Data set: crystals that contain germanium and their formation energy and density of states near the Fermi level

The table lists 16 crystals that contain germanium together with their formation energy and density of states near the Fermi level. All values were calculated with r2SCAN in GPAW.

```
crystal         structure  formation energy (eV/atom)  DOS within 0.2 eV of the Fermi level (states/eV per atom)
Ge5C3                P3m1                       1.110                                                      0.314
Mo3Ge2PbC2           Cmm2                       0.647                                                      0.640
Ge3Pb2C              P3m1                       0.550                                                      0.183
W2SiGe               Pmmm                       0.421                                                      0.629
Si3Ge3PbC             R3m                       0.382                                                      0.126
Si2GeSnC2              Cm                       0.306                                                      0.050
Be2Ge        antifluorite                       0.234                                                      0.077
Pt3W2Ge                Cm                      -0.057                                                      0.548
CdAu2GeTe4           Amm2                      -0.115                                                      0.391
Ga2GeTe2Se2         I-4m2                      -0.183                                                      0.367
CoIrSiGe             P2_1                      -0.262                                                      0.311
TiNbSi2Ge2             C2                      -0.426                                                      0.274
ScGaGe           P6_3/mmc                      -0.426                                                      0.486
Zr6GeBi2            P-62m                      -0.602                                                      0.431
In2CdGeO6           P-6m2                      -1.478                                                      0.077
WGeO4              P4/mmm                      -1.514                                                      0.543
```

Now we compare the density of states near the Fermi level with the formation energy. In this table, no clear relation between them can be seen. Two crystals can match in the density of states near the Fermi level and still differ in the formation energy. For Pt3W2Ge and WGeO4 the densities of states near the Fermi level are 0.548 states/eV per atom and 0.543 states/eV per atom. The formation energies are -0.057 eV/atom and -1.514 eV/atom. We now average the density of states near the Fermi level over two groups. For the 3 crystals that contain tungsten, the mean is 0.573 states/eV per atom. For all others it is 0.287 states/eV per atom. Look at the column for the density of states near the Fermi level. Its largest entry, 0.640 states/eV per atom, is that of Mo3Ge2PbC2. Its smallest entry, 0.050 states/eV per atom, is that of Si2GeSnC2. We should keep one limit in mind. The calculations say nothing about whether each crystal can be made. Some are purely theoretical.